# Mean nearest-neighbour distance and band gap of sheets that contain tellurium

For 11 sheets that contain tellurium, the mean nearest-neighbour distance and band gap were calculated with PBEsol+D3(BJ) in GPAW 26.7.0, and the results are collected in the table.

| crystal | form | mean nearest-neighbour distance (Å) | band gap (eV) |
|---|---|---|---|
| Sn3TeSeS4 | single layer | 2.60 | 0.9 |
| AlGa5Te3Se3 | single layer | 2.50 | 1.4 |
| In2TeSe | single layer | 2.71 | 1.2 |
| BiSbTe2Se | single layer | 2.94 | 0.8 |
| AlGaTeSe | single layer | 2.50 | 1.6 |
| Ga2TeSe | 2 layers | 2.49 | 1.0 |
| Al2TeSe | single layer | 2.54 | 1.4 |
| BiSbTeSe2 | parallel, Se over Te | 2.87 | 0.5 |
| Al4Ga2Te3Se3 | single layer | 2.51 | 1.4 |
| Sn3Te2S4 | single layer | 2.62 | 0.7 |
| SbAsTe2Se | single layer | 2.81 | 0.6 |

Among these crystals, the band gap is largest for AlGaTeSe and smallest for BiSbTeSe2, at 1.6 eV and 0.5 eV respectively. There is a tendency for the band gap to be smaller where the mean nearest-neighbour distance is larger. The trend does not hold everywhere. Compared with Ga2TeSe, Al2TeSe has a larger mean nearest-neighbour distance (2.54 Å against 2.49 Å), but its band gap is larger (1.4 eV against 1.0 eV).